## Computed substitution energy and change in volume per atom for point defects in crystals that contain silicon

For 10 point defects in crystals that contain silicon, the substitution energy and change in volume per atom were calculated with PET-MAD-S 1.6 using UPET, and the results are given in the following table.

```
crystal     crystal structure                      defect  substitution energy (eV)  change in volume (%)
Si3Sn2                   R-3m   P-doped, cell of 30 atoms                     −0.63                 −2.07
WSi2                   I4/mmm  Mo-doped, cell of 27 atoms                     −0.45                 −0.07
W2MoSi6                  C222   V-doped, cell of 36 atoms                     −0.24                 −0.54
SiGe3                     R3m  Al-doped, cell of 28 atoms                      0.02                  0.28
Si7Ge5                     Cm  Ga-doped, cell of 24 atoms                      0.14                  0.22
Si2Ge7Sn                  R3m   P-doped, cell of 30 atoms                      0.46                 −0.21
Si                    diamond  Sb-doped, cell of 54 atoms                      0.64                  0.99
SnGeSiC                   R3m  Sb-doped, cell of 32 atoms                      0.93                  2.09
SiGe2C3                    Cm  Sb-doped, cell of 36 atoms                      1.92                  1.81
Ti2NiPtSi2             Pmn2_1  Ag-doped, cell of 24 atoms                      2.60                  0.67
```

Of the crystals in the table, Ag-doped Ti2NiPtSi2 had the highest substitution energy, at 2.60 eV, and P-doped Si3Sn2 the lowest, at −0.63 eV. The substitution energy and the change in volume per atom generally rose together: a higher substitution energy mostly went with a larger change in volume per atom. This tendency did not hold for P-doped Si2Ge7Sn and Al-doped SiGe3. Although P-doped Si2Ge7Sn had the higher substitution energy (0.46 eV against 0.02 eV), its change in volume per atom of −0.21 % was smaller than the 0.28 % of Al-doped SiGe3. The defects considered here were neutral. Their energies were calculated for atoms exchanged with the pure elements.